Calculated mean nearest-neighbour distance, formation energy and density for crystals of space group P-6m2

Using VASP with rev-vdW-DF2, mean nearest-neighbour distance, formation energy and density were calculated for 9 crystals of space group P-6m2. The table gives the results.

| crystal | mean nearest-neighbour distance (Å) | formation energy (eV/atom) | density (g/cm³) |
|---|---|---|---|
| PbC11 | 1.639 | 2.32 | 4.045 |
| NbMoS4 | 2.443 | -1.11 | 4.739 |
| B2SbN3 | 1.755 | 1.27 | 4.936 |
| BePbSeS | 2.349 | -0.48 | 5.519 |
| NbMoSe2S2 | 2.508 | -0.95 | 5.745 |
| In2SbF | 2.834 | -0.68 | 6.124 |
| TiReMo2Se8 | 2.542 | -0.61 | 7.045 |
| TaTeSe | 2.708 | -0.53 | 8.784 |
| Hf3GeSn2 | 2.826 | -0.20 | 10.209 |

Of all entries, Hf3GeSn2 has the highest density (10.209 g/cm³) and PbC11 the lowest (4.045 g/cm³). Sorting by density puts the crystals roughly, but not strictly, in order of rising mean nearest-neighbour distance. TaTeSe and In2SbF go against this: TaTeSe has the higher density (8.784 g/cm³ against 6.124 g/cm³), yet its mean nearest-neighbour distance is smaller, 2.708 Å against 2.834 Å. Whether each crystal can actually be made is not settled by these calculations. Some are only on paper.